For 17 crystals of three elements, we collect here the bulk modulus, Poisson's ratio and elastic constant C13 as calculated with PBE using the unnamed plane-wave code.

| crystal | structure | bulk modulus (GPa) | Poisson's ratio | C13 (GPa) |
|---|---|---|---|---|
| CdHg2Te3 | P3m1 | 34.42 | 0.334 | 22 |
| Hg6TeSe5 | P3m1 | 40.31 | 0.355 | 27 |
| SnPb6Se7 | I4/mmm | 46.90 | 0.255 | 12 |
| SrLiN | P4_2/mmc | 54.26 | 0.278 | 29 |
| Al2In3P5 | R3m | 67.64 | 0.272 | 36 |
| LaInAu | P-62m | 69.96 | 0.309 | 62 |
| Bi2SeO2 | I4/mmm | 76.69 | 0.360 | 40 |
| NaTaO3 | R-3 | 79.45 | 0.290 | 26 |
| GeSn2N4 | I-42d | 85.24 | 0.250 | 56 |
| Y2Al8Co | P4/mmm | 86.05 | 0.191 | 37 |
| Sc4S3O3 | R32 | 114.71 | 0.320 | 76 |
| Ba3Zr2O7 | I4/mmm | 119.22 | 0.268 | 68 |
| TiAlCu2 | P4/mmm | 125.85 | 0.325 | 117 |
| Y2CN | R-3m | 138.50 | 0.275 | 85 |
| Al3GaO6 | R-3 | 181.37 | 0.245 | 68 |
| Al2CoRh | P4/mmm | 185.27 | 0.258 | 124 |
| NbSiC2 | P3m1 | 194.01 | 0.330 | 125 |

There is a general trend for the bulk modulus to be higher where the elastic constant C13 is higher. Still, there are departures from the trend, such as Al2In3P5 and NaTaO3. Here Al2In3P5 has the higher elastic constant C13, at 36 GPa against 26 GPa, while its bulk modulus is lower, at 67.64 GPa against 79.45 GPa.